**Computed density of states near the Fermi level and outward shift of the neighbours: point defects in crystals that contain rhodium**

Below are density of states near the Fermi level and outward shift of the neighbours of 8 point defects in crystals that contain rhodium. All values were calculated with r2SCAN in the unnamed plane-wave code.

| crystal | crystal structure | defect | DOS within 0.4 eV of the Fermi level (states/eV per atom) | mean outward shift of neighbours (Å) |
|---|---|---|---|---|
| Rh | P6_3/mmc | Rh vacancy (site 2 of 2), cell of 35 atoms | 1.46 | -0.035 |
| Zr2Rh | I4/mcm | Rh vacancy, cell of 23 atoms | 1.24 | -0.015 |
| RhMo | R-3m | Rh-on-Mo antisite, −1% biaxial strain in the (0001) plane, cell of 32 atoms | 0.92 | -0.013 |
| RhRu3 | P-6m2 | Rh-on-Ru antisite (next to 12 Ru), cell of 36 atoms | 0.88 | 0.010 |
| Al4RhRu3 | Im-3m | Ru vacancy, cell of 31 atoms | 0.55 | 0.031 |
| CaRh2 | cubic Laves | Rh vacancy, cell of 23 atoms | 0.83 | 0.040 |
| RhGe | Pnma | Rh-on-Ge antisite, cell of 32 atoms | 0.48 | 0.041 |
| ThGaRh | P-62m | Th-on-Rh antisite (next to 6 Ga and 3 Th), cell of 27 atoms | 0.60 | 0.213 |

The largest outward shift of the neighbours belongs to the Th-on-Rh antisite in ThGaRh (0.213 Å), the smallest to the Rh vacancy in Rh (-0.035 Å). The outward shift of the neighbours and the density of states near the Fermi level tend to move in opposite directions: a larger outward shift of the neighbours mostly comes with a lower density of states near the Fermi level. The Rh vacancy in CaRh2 does not fit this trend. Its outward shift of the neighbours is larger than that of the Ru vacancy in Al4RhRu3 (0.040 Å against 0.031 Å), yet its density of states near the Fermi level is higher (0.83 states/eV per atom against 0.55 states/eV per atom).